### Minimum direct gap and density of crystals that contain gallium

For 19 crystals that contain gallium, the minimum direct gap and density given here were computed at the rVV10 level using VASP.

```
crystal            minimum direct gap (eV)  density (g/cm³)
GaB3P2N2 (Pmm2)                       1.43             2.85
GaB2N3 (R32)                          0.36             3.34
GaS (P6_3/mmc)                        1.08             3.80
GaAl3N4 (P-43m)                       3.22             3.88
Ga2B2AsN3 (Pmm2)                      1.07             3.91
AlGaIn2S4 (I-42m)                     0.24             3.95
KGaO2 (R-3m)                          2.86             4.60
GaSe (P6_3/mmc)                       0.34             4.78
GaSe (P6_3mc)                         0.31             4.79
GaSe (R3m)                            0.28             4.80
NaGaO2 (R-3m)                         2.93             4.82
ScZnGaO4 (R3m)                        2.06             4.90
AlGa2N3 (R3)                          2.20             4.99
GaB2As3 (Imm2)                        0.82             5.11
GaInSe2 (Cm)                          0.93             5.35
Ga2O3 (C2/m)                          1.74             5.60
GaN (zinc blende)                     1.30             5.79
AlGaIn2O6 (P-6m2)                     1.70             5.96
LuGaIn2O6 (P-6m2)                     1.33             7.08
```

In this set of crystals, the minimum direct gap shows no clear dependence on the density. Splitting the table by whether the crystals contain selenium gives mean minimum direct gaps of 0.47 eV for those 4 and 1.62 eV for the rest. The minimum direct gap is largest for GaAl3N4 and smallest for AlGaIn2S4, with values of 3.22 eV and 0.24 eV respectively.